Using VASP with r2SCAN-L, we calculated the volume per atom and density of 7 crystals of space group Pm-3m. Here are the numbers. The mean atomic mass is not a calculated result. It follows directly from the formula.

```
crystal   volume per atom (Å³)  density (g/cm³)  mean atomic mass (u)
Sc3AlO                    16.6            3.550                  35.6
Ti3AlN                    13.9            4.405                  36.9
Sc3GaO                    16.3            4.488                  44.1
Sc3InO                    17.5            5.051                  53.1
Ti3SnC                    15.2            6.002                  54.9
TaNb3C4                   11.3            9.349                  63.5
Cd8CuPt3                  21.9            9.768                 129.0
```

The highest density in the table belongs to Cd8CuPt3 (9.768 g/cm³), and the lowest to Sc3AlO (3.550 g/cm³). If we rank the crystals by mean atomic mass and then by density, we get the same list both times.